The values of band gap and effective electron mass shown here for 13 crystals of four elements come from r2SCAN calculations carried out in GPAW. No calculation is needed for the mean atomic mass, which is fixed by the chemical formula.

```
crystal,structure,band gap (eV),mean atomic mass (u),electron mass (mₑ)
Zn3CdTe3Se,R3m,1.353,96.3,0.1
GaInCdSe4,P222,1.339,87.5,0.2
AlAuSeS,Cc,1.868,83.7,0.5
KHf2BiO6,Pmm2,3.846,70.1,1.2
Zr2Pb4Sb2O13,Imm2,1.901,69.7,0.4
Ba3HfSn2O9,Cmmm,2.889,64.8,0.3
LaScAg2O4,P2/c,2.759,58.0,0.7
CuSiAsS,R3m,0.383,49.7,0.3
BaSr2Zr3O9,P4/mmm,3.813,48.7,0.5
Sr2MgSn2O7,P-42_1m,2.924,45.7,0.4
Zr2HfTiO8,C222,3.437,44.7,1.0
LaYAl2O6,P2_1/c,4.024,37.8,0.5
Mg6CdHgF16,C2/m,4.159,31.8,1.0
```

In this set, Zn3CdTe3Se has the smallest effective electron mass, at 0.1 mₑ, and KHf2BiO6 the largest effective electron mass, at 1.2 mₑ. There is a general tendency here: where the band gap is larger, the effective electron mass is usually larger as well. Comparing Ba3HfSn2O9 and AlAuSeS shows an exception. The band gap is larger for Ba3HfSn2O9 (2.889 eV) than for AlAuSeS (1.868 eV). The effective electron mass, however, is smaller for Ba3HfSn2O9 (0.3 mₑ) than for AlAuSeS (0.5 mₑ). The band gap of KHf2BiO6 and of BaSr2Zr3O9 is nearly identical, at 3.846 eV and 3.813 eV, yet the effective electron mass is 1.2 mₑ for KHf2BiO6 and 0.5 mₑ for BaSr2Zr3O9.